We calculated the surface energy and mean nearest-neighbour distance of 10 films that contain tin with MACE-MPA-0 in MACE 0.3.16. The table reports the results.

| crystal | crystal structure | film | surface energy (J/m²) | mean nearest-neighbour distance (Å) |
|---|---|---|---|---|
| Ba2Sn(010) | Pnma | 11.1 Å | 0.39 | 3.4842 |
| SnPb2Te2Se(11-20) | P-3m1 | 6.6 Å | 0.37 | 3.0323 |
| AuPdSn8(010) | C222 | 17.6 Å | 0.35 | 2.8236 |
| CoSn2(101) | I4/mcm | 4.1 Å | 0.80 | 2.6120 |
| Ni3Sn(100) | Pmmn | 8.5 Å | 1.54 | 2.5728 |
| Ni3Sn2(100) | Pnma | 10.6 Å | 1.30 | 2.5488 |
| Cd2SnO4(010) | Pbam | 15.2 Å | 0.83 | 2.1431 |
| CdSnO3(0001) | R-3 | 5.0 Å | 0.60 | 2.0987 |
| SnO2(001) | rutile | 4.8 Å | 1.97 | 1.9845 |
| GeSnO4(010) | P2_1/c | 7.0 Å | 0.96 | 1.9023 |

Among these crystals, Ba2Sn(010) reaches the largest mean nearest-neighbour distance. The crystal with the smallest mean nearest-neighbour distance is GeSnO4(010). Crystals with a higher surface energy tend to have a smaller mean nearest-neighbour distance. Ni3Sn(100) and CdSnO3(0001) form an exception. The surface energy of Ni3Sn(100) (1.54 J/m²) is higher than that of CdSnO3(0001) (0.60 J/m²). Even so, the mean nearest-neighbour distance of Ni3Sn(100) (2.5728 Å) is larger than that of CdSnO3(0001) (2.0987 Å).